# Maximum gap near the Fermi level and change in volume per atom of point defects in crystals that contain nitrogen

The table below lists maximum gap near the Fermi level and change in volume per atom for 12 point defects in crystals that contain nitrogen, all calculated with PBEsol in VASP.

| crystal | crystal structure | defect | max. gap near the Fermi level (eV) | change in volume (%) |
|---|---|---|---|---|
| ScInN2 | I4_1/amd | 25% Cd | 1.1 | 0.360 |
| Al2GaInN4 | P3m1 | Zn-doped, cell of 32 atoms | 1.4 | 0.186 |
| Si2GeN4 | Pm | Se-doped, cell of 28 atoms | 1.6 | 5.316 |
| Si5SnN8 | Pm | Ge-doped, cell of 28 atoms | 2.8 | 1.599 |
| AlBPN | R3m | Si-doped, cell of 28 atoms | 0.8 | 5.324 |
| LiH2N | I-4 | 12.5% C | 1.4 | 2.047 |
| AlBN2 | P-4m2 | Si-doped, −1% biaxial strain in the (001) plane, cell of 32 atoms | 3.0 | -0.801 |
| MgSiN2 | R-3m | In-doped, cell of 28 atoms | 3.2 | 4.739 |
| Mg4HfN4 | P-43m | O-doped, cell of 36 atoms | 2.1 | 0.576 |
| InAlN2 | P3m1 | P-doped, cell of 36 atoms | 0.9 | 3.368 |
| BN | wurtzite | Ge-doped, cell of 36 atoms | 4.5 | 4.457 |
| Sr6GaN5 | P6_3/mcm | Ba-doped, cell of 24 atoms | 0.3 | 1.414 |

Sorting the table by change in volume per atom does not bring the maximum gaps near the Fermi level into any clear order. Between Ba-doped Sr6GaN5, at 0.3 eV, and Ge-doped BN, at 4.5 eV, lie all other maximum gaps near the Fermi level of the table.